### Outward shift of the neighbours and gap between filled and empty levels across tin vacancies in crystals that contain sulfur

The 11 tin vacancies in crystals that contain sulfur in the table below are compared by their outward shift of the neighbours and gap between filled and empty levels. Every entry is a calculated value, obtained with PBEsol as implemented in VASP.

| crystal | crystal structure | defect | mean outward shift of neighbours (Å) | gap between filled and empty levels (eV) |
|---|---|---|---|---|
| Sr2SnS4 | Ama2 | Sn vacancy, cell of 27 atoms | -0.648 | 1.20 |
| Sn3Se2S4 | – | Sn vacancy (next to 3 S and 3 Se), sheet, cell of 26 atoms | -0.383 | 0.69 |
| SnS2 | Fd-3m | Sn vacancy, cell of 23 atoms | 0.022 | 0.67 |
| Sn2SeS3 | Imm2 | Sn vacancy (next to 4 S and 2 Se), cell of 23 atoms | 0.009 | 0.46 |
| Sn4SeS7 | R3m | Sn vacancy (next to 6 S), cell of 23 atoms | -0.290 | 0.37 |
| ZrTiSn2S8 | C2/m | Sn vacancy, cell of 23 atoms | -0.197 | 0.31 |
| Sn2SO3 | R-3m | Sn vacancy (6-fold site), cell of 23 atoms | 0.367 | 0.00 |
| Sn3TeSeS | P3m1 | Sn vacancy (next to 3 S and 3 Se), cell of 23 atoms | 0.125 | 0.00 |
| Sn2PbSe2S | P-3m1 | Sn vacancy, cell of 23 atoms | 0.140 | 0.00 |
| HfSnS4 | Imma | Sn vacancy, cell of 23 atoms | 0.339 | 0.00 |
| SnPbSeS | R3m | Sn vacancy, cell of 27 atoms | 0.100 | 0.00 |

Where the gap between filled and empty levels is larger, the outward shift of the neighbours is generally smaller. The tendency does not hold everywhere. For the Sn vacancy in SnS2, the gap between filled and empty levels is 0.67 eV, above the 0.37 eV of the Sn vacancy in Sn4SeS7, but the outward shift of the neighbours of the Sn vacancy in SnS2, 0.022 Å, is larger than that of the Sn vacancy in Sn4SeS7, -0.290 Å.